**Crystals of two elements: volume per atom and density**

For 6 crystals of two elements I computed the volume per atom and density using SevenNet-0+D3(BJ) as implemented in SevenNet. The values are collected below.

| crystal | structure | volume per atom (Å³) | density (g/cm³) |
|---|---|---|---|
| HgSe | wurtzite | 29.619 | 7.8 |
| CdSe | zinc blende | 28.788 | 5.5 |
| MoS2 | P6_3/mmc | 17.015 | 5.2 |
| SiO2 | P6_222 | 13.839 | 2.4 |
| MgS | zinc blende | 22.230 | 2.1 |
| AlH3 | Pnnm | 9.307 | 1.3 |

Crystals with a higher density mostly have a larger volume per atom as well, though not without exceptions. MoS2 does not fit this: its density is higher than that of MgS (5.2 g/cm³ against 2.1 g/cm³), yet its volume per atom is smaller (17.015 Å³ against 22.230 Å³). Density equals mean atomic mass over volume per atom. In u and Å³ this ratio times 1.6605 is the density in g/cm³. The density ranges from 1.3 g/cm³ for AlH3 to 7.8 g/cm³ for HgSe.